Here we look at 6 crystals that contain iron. Their maximum atomic spin moments, as listed below, are results of calculations with AM05, performed in SIESTA. It should be mentioned that the crystal structures were taken from an earlier relaxation with PBE. Unlike the other columns, the mean atomic mass does not come from the calculations but from the formula of each crystal.

```
crystal                 max. spin moment of an atom (μB)  mean atomic mass (u)
Fe7Si4 (P-6m2)                                       2.1                  45.8
Fe7Ge4 (P-6m2)                                       2.3                  61.9
Fe3Ni2 (C2/m)                                        2.6                  57.0
Fe4Co (I4/mmm)                                       2.6                  56.5
MnFeCo2Ni2Pt2 (P4/mmm)                               3.3                  92.0
SrFeRuPbO6 (F-43m)                                   3.7                  54.8
```

The maximum atomic spin moment does not follow the mean atomic mass in any clear way here. The maximum atomic spin moment ranges from 2.1 μB for Fe7Si4 to 3.7 μB for SrFeRuPbO6.